This table holds calculated values for 11 crystals of space group P3m1. It gives their minimum direct gaps. HSE06 in PySCF was used. The structures come from an earlier relaxation with PBEsol. The mean atomic mass is not a calculated result. It follows from the formula.

| crystal | mean atomic mass (u) | minimum direct gap (eV) |
|---|---|---|
| AlBN2 | 16 | 6.61 |
| InBN2 | 38 | 1.93 |
| AlInP2 | 51 | 2.41 |
| Zn4TeS3 | 61 | 0.99 |
| Ge3TeSeS | 76 | 0.65 |
| Cd4SeS3 | 78 | 1.52 |
| ZnCdTeSe | 96 | 0.47 |
| ZnCdHgSe3 | 103 | 0.64 |
| Zn2HgTe2Se | 111 | 0.18 |
| HgCdSe2 | 118 | 0.32 |
| Pb2TeSe | 155 | 1.31 |

The mean atomic mass and the minimum direct gap tend to move in opposite directions. A higher mean atomic mass mostly goes with a smaller minimum direct gap. One exception is Pb2TeSe. It has a higher mean atomic mass than ZnCdTeSe (155 u against 96 u), but a larger minimum direct gap (1.31 eV against 0.47 eV). A further exception is Cd4SeS3 compared with Zn4TeS3. The mean atomic mass of Cd4SeS3 is higher, 78 u compared with 61 u. Yet its minimum direct gap, 1.52 eV, is larger than the 0.99 eV of Zn4TeS3. The minimum direct gap is largest for AlBN2 (6.61 eV) and smallest for Zn2HgTe2Se (0.18 eV). The 7 crystals that contain selenium have a mean minimum direct gap of 0.73 eV. The others have a mean of 2.99 eV.